Band gap, refractive index and birefringence in a set of crystals that contain strontium

Here we look at 6 crystals that contain strontium. Their band gap, refractive index and birefringence were calculated with EV93 in VASP 6.6.1 and are given in the table. The calculations start from structures that had already been relaxed with r2SCAN.

```
crystal       structure  band gap (eV)  long-wavelength refractive index  birefringence, extraordinary less ordinary index
Sr3Ta2O8           R-3m            5.0                              1.84                                              0.04
Sr2Li2SeSF2        P4mm            3.9                              1.93                                             -0.11
BaSrCa2Nb2O9      P-3m1            3.4                              1.95                                             -0.19
SrCa3Nb2O9        P-3m1            3.3                              1.96                                             -0.18
Ba2SrCaNb2O9      P-3m1            3.2                              2.08                                             -0.11
Ba3SrNb2O9        P-3m1            3.2                              2.10                                             -0.10
```

The refractive index spans from 1.84 for Sr3Ta2O8 to 2.10 for Ba3SrNb2O9. Crystals with a higher refractive index mostly have a smaller band gap. If we split the table, the 3 crystals that contain barium come to a mean refractive index of 2.04, compared with 1.91 for the others.